### Crystals that contain scandium: minimum direct gap and volume per atom

We calculated the minimum direct gap and volume per atom of 11 crystals that contain scandium. The method was PBEsol. The calculations ran in VASP.

\begin{tabular}{lrrr}
\hline
crystal & structure & minimum direct gap (eV) & volume per atom (Å³) \\
\hline
ScAlSb2 & P3m1 & 1.11 & 32.168 \\
CsScTl2F6 & I4/m & 4.13 & 19.831 \\
ScIn3Bi2N6 & C2 & 0.51 & 13.762 \\
Sc3Zr2N3O4 & Immm & 0.26 & 13.006 \\
CaSc2ZrO6 & I-42m & 2.67 & 12.030 \\
LaSc5Al2O12 & Cm & 3.97 & 11.535 \\
Sc4InN5 & R-3m & 1.33 & 11.470 \\
ScAlIn2N4 & R3m & 1.64 & 11.166 \\
YSc3Al3N7 & R3m & 1.22 & 10.391 \\
ScAl2InN4 & P4/mmm & 0.92 & 10.343 \\
ScAl3B2N6 & P1 & 2.57 & 9.162 \\
\hline
\end{tabular}

CsScTl2F6 has the largest minimum direct gap, with 4.13 eV. Sc3Zr2N3O4 has the smallest, with 0.26 eV. For these crystals, knowing the minimum direct gap does not help to guess the volume per atom. 7 crystals in the table contain nitrogen. Their mean minimum direct gap is 1.21 eV. The mean for the others is 2.97 eV.